The table lists the volume per atom and maximum atomic spin moment of 14 crystals that contain oxygen. All values were calculated with PBE+U in VASP 6.6.1.

| crystal | structure | volume per atom (Å³) | max. spin moment of an atom (μB) |
|---|---|---|---|
| Nb2MnCu2O8 | C2/c | 12.06 | 4.6 |
| MnCr2O5 | Cmcm | 11.35 | 3.5 |
| LiLa3MnO7 | P2_1/m | 12.75 | 3.0 |
| Ba3CaCr4O12 | P1 | 12.32 | 2.1 |
| KV2MnO7 | P2/c | 12.95 | 3.9 |
| EuSc2O4 | Pnma | 12.75 | 6.7 |
| CaCr2Si2O8 | P-3c1 | 14.11 | 2.9 |
| Ba6Cr2W3O18 | R-3m | 14.01 | 2.9 |
| V4AuO10 | C2/m | 12.35 | 1.0 |
| Mn3Pb2O9 | Cc | 13.74 | 3.8 |
| NiCu6O4 | P2_12_12 | 12.15 | 1.8 |
| Cr3Fe9O16 | Pmm2 | 11.40 | 4.3 |
| Rb2V4Ni2O13 | C2/m | 12.94 | 1.8 |
| RbKCo2O4 | P-1 | 17.99 | 2.9 |

Between maximum atomic spin moment and volume per atom, no clear connection appears in this table. Of all entries, the maximum atomic spin moment of EuSc2O4 is largest (6.7 μB). That of V4AuO10 is smallest (1.0 μB).